### The band gap and electron affinity of films that contain scandium

The table below lists the band gap and electron affinity of 6 films that contain scandium, all calculated with PBEsol in CP2K. The crystal structures used here had been relaxed beforehand with r2SCAN.

| crystal | crystal structure | film | band gap (eV) | electron affinity (eV) |
|---|---|---|---|---|
| ScGaN2(11-20) | P3m1 | 6.7 Å | 2.0 | 2.480 |
| ScTaO4(010) | P-1 | 10.2 Å | 2.8 | 0.962 |
| YScN2(010) | C2/m | 9.9 Å | 0.6 | 2.608 |
| ScNbO4(001) | P2/c | 7.6 Å | 2.7 | 3.868 |
| Sc2HfGeO7(010) | Cm | 8.8 Å | 3.9 | 2.801 |
| Sc4InN5(010) | Immm | 4.5 Å | 1.0 | 2.996 |

Neither a rising nor a falling tendency of the band gap with the electron affinity can be made out in these data. Taking the 3 crystals that contain oxygen as one group, their mean band gap comes to 3.1 eV, against 1.2 eV for all other crystals in the table.